Calculated density and mean nearest-neighbour distance for crystals that contain platinum

The table below gives the density and mean nearest-neighbour distance of 9 crystals that contain platinum, calculated with r2SCAN in the unnamed plane-wave code. The mean atomic mass in the table follows from the chemical formula alone.

```
crystal       structure  mean atomic mass (u)  density (g/cm³)  mean nearest-neighbour distance (Å)
Au3Pt        Cu3Au type                 196.5           19.291                               2.8813
Pt3Rh        Cu3Au type                 172.0           19.177                               2.7619
AlCu3Pt4         I4/mmm                 124.7           15.242                               2.6187
Ag3Au2Pt             C2                 152.1           14.929                               2.8541
Mn2Ni3Pt3          P4mm                 108.9           13.683                               2.5699
NbCuPtRu           P4mm                 113.2           12.808                               2.6511
Ti2TaCu6Pt3        Pmm2                 103.6           12.410                               2.6170
Cu5Pt              C2/m                  85.5           11.620                               2.5620
Al6Co3PtRu2      P4/mmm                  61.3            8.118                               2.5076
```

As a rule, the mean atomic mass is higher where the mean nearest-neighbour distance is larger, though the trend is not strict. Compare Ag3Au2Pt with Pt3Rh: the mean nearest-neighbour distance is 2.8541 Å for Ag3Au2Pt and 2.7619 Å for Pt3Rh, so Ag3Au2Pt has the larger mean nearest-neighbour distance. Its mean atomic mass, however, is lower, 152.1 u against 172.0 u. At 2.8813 Å, the mean nearest-neighbour distance of Au3Pt is the largest in the set. At the other end is Al6Co3PtRu2, with 2.5076 Å.